### Films with (11-20) faces: computed ionisation energy and electron affinity

The table lists 11 films with (11-20) faces. For each, the ionisation energy and electron affinity come from LDA calculations run in SIESTA. The structures used here were relaxed beforehand with r2SCAN.

| crystal | crystal structure | film | ionisation energy (eV) | electron affinity (eV) |
|---|---|---|---|---|
| MgZn2Cd2Te5(11-20) | R3m | 6.7 Å | 5.47 | 3.616 |
| Al2O3(11-20) | R3m | 9.0 Å | 7.03 | 3.669 |
| Al5SbAs3P(11-20) | R3m | 6.1 Å | 5.17 | 5.034 |
| Si(11-20) | R-3 | 7.0 Å, H-capped | 4.93 | 3.703 |
| Mg3HgSe2S2(11-20) | P3m1 | 8.3 Å | 6.11 | 3.926 |
| YH2Cl(11-20) | P6/mmm | 11.4 Å | 4.82 | 3.921 |
| LiTaO2(11-20) | P6_3/mmc | 5.8 Å | 3.02 | 2.965 |
| Na2PdC2(11-20) | P-3m1 | 4.5 Å | 3.25 | 1.842 |
| Pb2TeS(11-20) | R-3m | 4.4 Å | 4.86 | 3.451 |
| YAlO3(11-20) | R-3c | 7.9 Å | 6.67 | 2.684 |
| Zn2HgTe3(11-20) | P3m1 | 4.4 Å | 5.56 | 3.414 |

For this set, the ionisation energy and the electron affinity appear unrelated. The 3 crystals that contain aluminium have a mean ionisation energy of 6.29 eV. For the others the mean is 4.75 eV. Al2O3(11-20) has the highest ionisation energy in the table (7.03 eV). The lowest ionisation energy belongs to LiTaO2(11-20) (3.02 eV).